For 12 crystals that contain gallium, the Young's modulus and maximum zone-centre phonon frequency without LO shift given below were obtained from MACE-MPA-0 calculations performed in MACE 0.3.16.

\begin{tabular}{lrr}
\hline
crystal & Young's modulus (GPa) & max. phonon at Γ, no LO shift (cm⁻¹) \\
\hline
Ga4In4Sb3As5 (P3m1) & 60 & 232.2 \\
Ga2Co3Ag3 (Pmmm) & 98 & 218.6 \\
Al6GaP7 (R3m) & 113 & 449.3 \\
YSc2GaN4 (I4/mmm) & 278 & 504.6 \\
Al4GaAs5 (Imm2) & 91 & 338.0 \\
Ga4SbAsP2 (R3m) & 85 & 352.6 \\
Al2GaInSb4 (Pm) & 59 & 287.9 \\
AlGa2SbAs2 (Imm2) & 73 & 316.4 \\
Al3GaSbAs3 (Pmm2) & 78 & 330.3 \\
GaIn5As6 (Cm) & 57 & 223.5 \\
Al2GaCu2 (P3m1) & 94 & 306.3 \\
ScAl2GaO6 (P-3m1) & 249 & 719.5 \\
\hline
\end{tabular}

The Young's modulus ranges from 57 GPa for GaIn5As6 to 278 GPa for YSc2GaN4. In most cases, the Young's modulus is higher where the maximum zone-centre phonon frequency without LO shift is higher. AlGa2SbAs2 and Ga2Co3Ag3 run counter to this trend. The maximum zone-centre phonon frequency without LO shift is 316.4 cm⁻¹ for AlGa2SbAs2 and 218.6 cm⁻¹ for Ga2Co3Ag3, whereas the Young's modulus is 73 GPa and 98 GPa, so that the Young's modulus of AlGa2SbAs2 is lower despite its higher maximum zone-centre phonon frequency without LO shift.